Each row is one of 10 crystals of three elements. The columns hold the elastic constant C44, band gap and elastic constant C11. We calculated them in CP2K with PBE+D3(BJ).

```
crystal	C44 (GPa)	band gap (eV)	C11 (GPa)
Mg3ZnO4 (Pm-3m)	130	2.2	293.70
AlIn2P3 (I-4m2)	47	1.3	129.15
Mg4ZnSe5 (I4/m)	46	0.9	132.12
AlIn2As3 (I-4m2)	39	0.2	106.62
AlInP2 (R3m)	33	1.4	134.35
LiAgS (half-Heusler)	19	0.6	87.27
GaInSe2 (R3m)	11	0.3	75.09
LaInTe3 (P3m1)	10	0.6	49.62
CsPbCl3 (cubic perovskite)	5	2.0	56.89
Cd2AsCl (P3m1)	5	0.0	56.70
```

Crystals with a higher elastic constant C11 tend to have a higher elastic constant C44 as well. The tendency does not always hold. For AlInP2 the elastic constant C11 is 134.35 GPa, for AlIn2P3 it is 129.15 GPa. The elastic constant C44 of AlInP2 is 33 GPa, which is lower than the 47 GPa of AlIn2P3. Of all crystals here, Mg3ZnO4 has the highest elastic constant C11: 293.70 GPa. LaInTe3 has the lowest elastic constant C11: 49.62 GPa.